# Crystals of space group Immm that contain oxygen: transverse speed of sound, bulk modulus, maximum zone-centre phonon frequency without LO shift and longitudinal speed of sound

The table lists transverse speed of sound, bulk modulus, maximum zone-centre phonon frequency without LO shift and longitudinal speed of sound for 7 crystals of space group Immm that contain oxygen. All values were calculated with MACE-MPA-0 in MACE.

<table>
<tr><th>crystal</th><th>transverse speed of sound (km/s)</th><th>bulk modulus (GPa)</th><th>max. phonon at Γ, no LO shift (cm⁻¹)</th><th>longitudinal speed of sound (km/s)</th></tr>
<tr><td>HfSi2GeO8</td><td>4.715</td><td>237</td><td>901</td><td>8.197</td></tr>
<tr><td>La3Si2N3O4</td><td>3.823</td><td>169</td><td>902</td><td>6.712</td></tr>
<tr><td>SiSn3O8</td><td>3.813</td><td>188</td><td>772</td><td>7.045</td></tr>
<tr><td>Y2TaNbO8</td><td>3.505</td><td>166</td><td>758</td><td>6.690</td></tr>
<tr><td>La3Ge2N3O4</td><td>3.334</td><td>156</td><td>768</td><td>6.075</td></tr>
<tr><td>La3Sn2N3O4</td><td>2.953</td><td>150</td><td>763</td><td>5.716</td></tr>
<tr><td>Ir3WO8</td><td>2.730</td><td>258</td><td>659</td><td>5.815</td></tr>
</table>

No crystal in the table exceeds La3Si2N3O4 in maximum zone-centre phonon frequency without LO shift, at 902 cm⁻¹. None falls below Ir3WO8, at 659 cm⁻¹. Where the transverse speed of sound is higher, the maximum zone-centre phonon frequency without LO shift is mostly higher too. Exceptions exist. Take HfSi2GeO8: its transverse speed of sound, 4.715 km/s, is higher than that of La3Si2N3O4, 3.823 km/s. Yet its maximum zone-centre phonon frequency without LO shift, 901 cm⁻¹, is lower than that of La3Si2N3O4, 902 cm⁻¹. Going down a group gives La3Si2N3O4 902 cm⁻¹, La3Ge2N3O4 768 cm⁻¹, La3Sn2N3O4 763 cm⁻¹. The maximum zone-centre phonon frequency without LO shift goes down every time. The 3 crystals that contain silicon have a mean maximum zone-centre phonon frequency without LO shift of 858 cm⁻¹. The others average 737 cm⁻¹.